**Comparing effective electron mass, refractive index at 589 nm, extinction coefficient at 193 nm and refractive index at 193 nm across crystals of two elements**

For 6 crystals of two elements, we worked out the effective electron mass, refractive index at 589 nm, extinction coefficient at 193 nm and refractive index at 193 nm. The method was r2SCAN+rVV10, and the program was VASP. The table shows the values.

```
crystal,structure,electron mass (mₑ),refractive index at 589 nm,extinction coefficient at 193 nm,refractive index at 193 nm
Mg2C3,Pnnm,0.460,2.7,0.88,1.223
GeH4,P2_12_12_1,0.489,1.7,0.03,2.419
WSe2,P6_3/mmc,0.499,4.2,2.39,1.811
PbS,Cmcm,0.244,4.6,1.98,1.237
PbO,Pbcm,0.334,2.8,1.54,1.951
CO2,Cmce,0.705,1.6,0.00,1.806
```

In most cases, a larger effective electron mass goes with a lower refractive index at 589 nm. There may be exceptions. An exception is WSe2. Its effective electron mass is larger than that of Mg2C3, at 0.499 mₑ against 0.460 mₑ. Its refractive index at 589 nm is higher, though, at 4.2 against 2.7. In the table, the effective electron mass ranges from 0.244 mₑ for PbS to 0.705 mₑ for CO2. So CO2 has the largest effective electron mass and PbS the smallest effective electron mass.